Computed formation energy, maximum zone-centre phonon frequency without LO shift, density and maximum atomic spin moment for crystals that contain nickel

With PBE in VASP, the formation energy, maximum zone-centre phonon frequency without LO shift, density and maximum atomic spin moment were calculated for 20 crystals that contain nickel, and the table collects the results.

| crystal | formation energy (eV/atom) | max. phonon at Γ, no LO shift (cm⁻¹) | density (g/cm³) | max. spin moment of an atom (μB) |
|---|---|---|---|---|
| MgNiO2 (R-3m) | -1.6744 | 521.7 | 5.06 | 1.551 |
| AlFeNi2 (P4/mmm) | -0.3067 | 322.0 | 7.05 | 2.771 |
| Fe2CoNi (Pmmm) | -0.0020 | 294.6 | 8.41 | 2.606 |
| FeNi6Pt (Fm-3m) | -0.0689 | 280.3 | 10.69 | 3.021 |
| FeNi2 (I4/mmm) | -0.0524 | 278.6 | 8.60 | 2.645 |
| MnNiCl4 (Cmmm) | -0.8516 | 277.2 | 3.41 | 4.289 |
| NiCu (P4/mmm) | 0.0482 | 269.6 | 8.94 | 0.607 |
| RbNiCl3 (P6_3/mmc) | -1.2159 | 269.4 | 3.19 | 1.457 |
| NiCu (WC type) | 0.0258 | 269.1 | 8.94 | 0.185 |
| MnNi2Mo (P4/mmm) | -0.0001 | 254.4 | 8.80 | 3.239 |
| NbCo2Ni (P4/mmm) | 0.0750 | 245.6 | 8.88 | 1.265 |
| NiCu2Ru (P4/mmm) | 0.2875 | 245.1 | 9.62 | 0.803 |
| FeNi2Pt (Pmmm) | -0.1014 | 236.1 | 12.25 | 2.906 |
| MnNi2Ge (Heusler) | -0.2350 | 235.0 | 8.30 | 3.421 |
| CoNiRu2 (P4/mmm) | 0.2969 | 232.7 | 10.63 | 1.569 |
| Ni2AuIr (Pmmm) | 0.0979 | 229.3 | 15.45 | 0.321 |
| Ni3Pd (Fm-3m) | 0.1194 | 225.5 | 9.60 | 0.671 |
| FeNiPdPt (Pmmm) | -0.1440 | 220.9 | 12.67 | 3.160 |
| NiPt2Ru (P4/mmm) | 0.1188 | 209.3 | 16.25 | 0.389 |
| CoNiSn2 (P4/mmm) | 0.0877 | 166.3 | 9.21 | 0.520 |

Where the density is higher, the maximum zone-centre phonon frequency without LO shift is mostly lower. A counterexample is FeNi6Pt, whose density of 10.69 g/cm³ is higher than the 8.30 g/cm³ of MnNi2Ge, while its maximum zone-centre phonon frequency without LO shift, 280.3 cm⁻¹, is higher than the 235.0 cm⁻¹ found for MnNi2Ge. The maximum zone-centre phonon frequency without LO shift ranges from 166.3 cm⁻¹ for CoNiSn2 to 521.7 cm⁻¹ for MgNiO2.